# Calculated effective electron mass and formation energy across crystals of space group C222

Using PBEsol in GPAW, we calculated the effective electron mass and formation energy of 9 crystals of space group C222, and the results are listed below.

| crystal | electron mass (mₑ) | formation energy (eV/atom) |
|---|---|---|
| In6AsP5 | 0.032 | -0.218 |
| ZnCd3P8 | 0.298 | -0.127 |
| ZrGe2SnO8 | 0.382 | -2.078 |
| Zr2HfGeS8 | 0.445 | -1.109 |
| Si2GeO6 | 0.543 | -2.351 |
| ZrHfGe2O8 | 0.552 | -2.533 |
| Hf2CO6 | 0.588 | -2.442 |
| ZrHf2TiO8 | 0.849 | -3.392 |
| Zr2TiSnO8 | 3.213 | -2.928 |

On the whole, effective electron mass and formation energy pull in opposite directions here: where the effective electron mass is larger, the formation energy is usually lower. Exceptions exist. For ZnCd3P8, the effective electron mass is 0.298 mₑ and the formation energy -0.127 eV/atom, for In6AsP5 they are 0.032 mₑ and -0.218 eV/atom, so the effective electron mass of ZnCd3P8 is larger while its formation energy is higher. The highest formation energy in the table belongs to ZnCd3P8 (-0.127 eV/atom). The lowest formation energy belongs to ZrHf2TiO8 (-3.392 eV/atom).